Results on density and volume per atom for crystals of space group Cmmm

This report covers 11 crystals of space group Cmmm. Their density and volume per atom were obtained from PBE calculations carried out in VASP and are given in the following table.

\begin{tabular}{lrr}
\hline
crystal & density (g/cm³) & volume per atom (Å³) \\
\hline
Be3S5 & 1.9 & 20.4 \\
BeSn2S3 & 4.3 & 22.3 \\
Si2B & 2.7 & 13.7 \\
Al2ClF & 2.4 & 18.6 \\
SiGe2C2 & 3.6 & 18.4 \\
GaInSe & 5.3 & 27.6 \\
AlNi & 5.9 & 12.1 \\
Ta5F2 & 14.7 & 15.2 \\
ZrZnN & 6.6 & 14.4 \\
ScAl3 & 2.9 & 18.1 \\
In4TeS & 4.2 & 40.5 \\
\hline
\end{tabular}

No clear relation between volume per atom and density is apparent in this table. Throughout, the density is computed from the mean atomic mass and the volume per atom: the former, in u, is divided by the latter, in Å³, and the quotient is multiplied by 1.6605 to yield g/cm³.